Calculated electron affinity and band gap for films with (010) faces

Here, 10 films with (010) faces are listed with their electron affinity and band gap. Each value was computed with HSE06@PBE in GPAW. A relaxation with PBE was done first. The calculations here use the resulting structures.

```
crystal	crystal structure	film	electron affinity (eV)	band gap (eV)
AlInO3(010)	Cc	12.3 Å	4.2	3.7
Al2GaIn2P5(010)	Cm	4.0 Å	3.4	2.7
SnSiO4(010)	Cmmm	16.3 Å	5.4	3.1
Ge5Te4S(010)	Cm	6.2 Å	4.1	1.1
AlGaInAs3(010)	Cm	6.2 Å	4.4	1.1
ZrHfO4(010)	Pmmn	3.6 Å	1.9	5.5
AlH3(010)	Pnnm	3.7 Å	2.5	4.4
AlB2N3(010)	Cm	6.6 Å	2.5	3.4
Si2N2O(010)	Cmc2_1	11.1 Å	3.0	4.5
Cd4Se3S(010)	Cm	8.7 Å	4.2	2.3
```

SnSiO4(010) has an electron affinity of 5.4 eV. This is the largest electron affinity in the table. ZrHfO4(010) has the smallest electron affinity, at 1.9 eV. In most cases, a larger electron affinity goes with a smaller band gap. One exception can be seen when SnSiO4(010) is compared with Ge5Te4S(010). SnSiO4(010) has the larger electron affinity, 5.4 eV against 4.1 eV. But its band gap is larger, 3.1 eV against 1.1 eV. AlInO3(010) and Al2GaIn2P5(010) also do not follow the tendency. Of the two, AlInO3(010) has the larger electron affinity, 4.2 eV compared with 3.4 eV. Its band gap, however, is larger. It is 3.7 eV for AlInO3(010) and 2.7 eV for Al2GaIn2P5(010).